Survey of ionisation energy, electron affinity and band gap across films that contain silicon

Below are 7 films that contain silicon. For each, the ionisation energy, electron affinity and band gap were calculated with optB88-vdW, using CP2K 2026.2. Before these calculations, all structures were relaxed with PBE.

| crystal | crystal structure | film | ionisation energy (eV) | electron affinity (eV) | band gap (eV) |
|---|---|---|---|---|---|
| TiSiC2(11-20) | P6_3mc | 8.0 Å | 4.60 | 3.68 | 0.92 |
| SiGeO4(001) | P2_1 | 21.4 Å | 8.28 | 5.73 | 2.55 |
| SiGe3(11-20) | P3m1 | 8.0 Å, H-capped | 4.97 | 3.53 | 1.45 |
| ZnAg2SiSe4(100) | I-4 | 6.0 Å | 5.67 | 4.13 | 1.54 |
| Si3N4(0001) | P6_3/m | 4.4 Å | 6.04 | 4.83 | 1.21 |
| SiGe4(100) | C2/m | 17.4 Å, H-capped | 4.24 | 3.62 | 0.62 |
| SiC(110) | zinc blende | 6.2 Å, H-capped | 5.42 | 2.72 | 2.71 |

Crystals with a larger electron affinity tend to have a higher ionisation energy as well. The rule is not strict. TiSiC2(11-20) is an exception. Its electron affinity is larger than that of SiC(110) (3.68 eV against 2.72 eV). Yet its ionisation energy, 4.60 eV, is lower than that of SiC(110), 5.42 eV. The ionisation energy spans a range from 4.24 eV for SiGe4(100) to 8.28 eV for SiGeO4(001).